The table below lists the minimum direct gap, volume per atom and density of 11 crystals of four elements, calculated with PBE+D3(BJ) in VASP.

| crystal | structure | minimum direct gap (eV) | volume per atom (Å³) | density (g/cm³) |
|---|---|---|---|---|
| SiGeN2O | Cm | 3.974 | 12.94 | 3.72 |
| BeCdH2F2 | Cmmm | 3.246 | 11.98 | 3.73 |
| KCuH2O2 | C2 | 2.431 | 13.97 | 2.71 |
| TaNbMo2O11 | R3m | 2.412 | 15.64 | 4.54 |
| Ca6P3Br2Cl | P31m | 2.137 | 28.69 | 2.55 |
| ZrZnBr2O2 | P4mm | 1.545 | 17.86 | 5.40 |
| WMoTeSe3 | Pmc2_1 | 1.005 | 20.99 | 8.50 |
| ZrPtSe2S2 | P3m1 | 0.907 | 21.91 | 6.42 |
| AlBiTeSe2 | R3m | 0.695 | 26.30 | 6.59 |
| Al3SbAsP | P3m1 | 0.689 | 23.86 | 3.58 |
| GaIn2AsP2 | P3m1 | 0.390 | 24.69 | 4.89 |

As a general tendency, rather than a rule, the crystals with a larger minimum direct gap are those with a smaller volume per atom. Ca6P3Br2Cl departs from this tendency: its minimum direct gap is larger than that of ZrPtSe2S2 (2.137 eV against 0.907 eV), yet its volume per atom is larger (28.69 Å³ against 21.91 Å³). The volume per atom ranges from 11.98 Å³ for BeCdH2F2 to 28.69 Å³ for Ca6P3Br2Cl. The mean volume per atom is 25.75 Å³ for the 3 crystals that contain phosphorus and 17.70 Å³ for those that do not.